This section reports gap between filled and empty levels and maximum atomic spin moment of 9 hydrogen interstitials, computed with LDA in GPAW. All calculations used geometries relaxed beforehand with r2SCAN.

<table>
<tr><th>crystal</th><th>crystal structure</th><th>defect</th><th>gap between filled and empty levels (eV)</th><th>max. spin moment of an atom (μB)</th></tr>
<tr><td>WO3</td><td>ReO3 type</td><td>H interstitial, cell of 33 atoms</td><td>0.0</td><td>0.22</td></tr>
<tr><td>MgS</td><td>wurtzite</td><td>H interstitial, cell of 37 atoms</td><td>1.1</td><td>0.19</td></tr>
<tr><td>MnS</td><td>R-3m</td><td>H interstitial, cell of 29 atoms</td><td>0.3</td><td>3.98</td></tr>
<tr><td>AlF3</td><td>R-3c</td><td>H interstitial, cell of 33 atoms</td><td>2.6</td><td>0.25</td></tr>
<tr><td>SrF2</td><td>fluorite</td><td>H interstitial, cell of 25 atoms</td><td>2.3</td><td>0.23</td></tr>
<tr><td>NaHS</td><td>P2_1/m</td><td>H interstitial, cell of 37 atoms</td><td>0.1</td><td>0.23</td></tr>
<tr><td>BaTiSi3O9</td><td>P-6c2</td><td>H interstitial, cell of 29 atoms</td><td>0.0</td><td>0.52</td></tr>
<tr><td>LiSi2N3</td><td>Cmc2_1</td><td>H interstitial, cell of 37 atoms</td><td>0.4</td><td>0.08</td></tr>
<tr><td>CaI2</td><td>Pnnm</td><td>H interstitial, cell of 25 atoms</td><td>0.8</td><td>0.15</td></tr>
</table>

No clear dependence of the maximum atomic spin moment on the gap between filled and empty levels can be read from the table.